The table below lists the maximum atomic spin moment and degree of spin polarisation near the Fermi level of 10 crystals that contain cobalt, all of which I calculated with revTPSS in VASP. The structures used here had been relaxed beforehand with PBE, not with the method of the calculations themselves.

```
crystal     structure  max. spin moment of an atom (μB)  degree of spin polarisation (%)
Mn2Co3Pd3       P-4m2                               3.8                               52
MnCoNi           P3m1                               2.7                               17
TiNbAl2Co4     P4/mmm                               0.9                              100
FeCoPd           I4mm                               2.9                               64
Co5Ru3           Pmm2                               1.7                               12
Fe2CoNi         P-6m2                               2.5                               71
FeCoNi           I4mm                               2.7                               70
Fe3Co2Pt         P2/m                               2.8                               51
Fe3Co5           Pmm2                               2.7                               64
TiCo4W          F-43m                               0.5                               21
```

In this table the degree of spin polarisation near the Fermi level and the maximum atomic spin moment show no clear relation.